# Computed values of lattice parameter a and formation energy for crystals of space group Cmm2 that contain gallium

Calculated values of lattice parameter a and formation energy are given below for 10 crystals of space group Cmm2 that contain gallium. All were obtained with PET-OMAD-S using UPET.

```json
[
  {"crystal": "Ga2In2Sb3P", "a (Å)": 8.642, "formation energy (eV/atom)": -0.10},
  {"crystal": "AlGa3Bi2As2", "a (Å)": 8.443, "formation energy (eV/atom)": -0.08},
  {"crystal": "Al3GaSb2As2", "a (Å)": 8.346, "formation energy (eV/atom)": -0.23},
  {"crystal": "AlGa3Sb2As2", "a (Å)": 8.340, "formation energy (eV/atom)": -0.21},
  {"crystal": "Ga2In2SbP3", "a (Å)": 8.167, "formation energy (eV/atom)": -0.19},
  {"crystal": "Sc3Al3Ga2As8", "a (Å)": 8.150, "formation energy (eV/atom)": -0.51},
  {"crystal": "Sc3Al3Ga2P8", "a (Å)": 7.885, "formation energy (eV/atom)": -0.62},
  {"crystal": "AlGa3As2N2", "a (Å)": 7.135, "formation energy (eV/atom)": -0.28},
  {"crystal": "Sc3Al3Ga2N8", "a (Å)": 6.471, "formation energy (eV/atom)": -1.30},
  {"crystal": "BaAl2Ga2", "a (Å)": 6.383, "formation energy (eV/atom)": -0.35}
]
```

The formation energy ranges from -1.30 eV/atom for Sc3Al3Ga2N8 to -0.08 eV/atom for AlGa3Bi2As2. The formation energy is mostly higher where the lattice parameter a is larger. This tendency is not followed by Al3GaSb2As2 and Ga2In2SbP3. Although Al3GaSb2As2 has the larger lattice parameter a (8.346 Å against 8.167 Å), its formation energy is lower (-0.23 eV/atom against -0.19 eV/atom). The tendency is likewise not followed by Sc3Al3Ga2As8 and AlGa3As2N2. The larger lattice parameter a is found for Sc3Al3Ga2As8 (8.150 Å, compared with 7.135 Å for AlGa3As2N2), while the formation energy of Sc3Al3Ga2As8, -0.51 eV/atom, is lower than that of AlGa3As2N2, -0.28 eV/atom.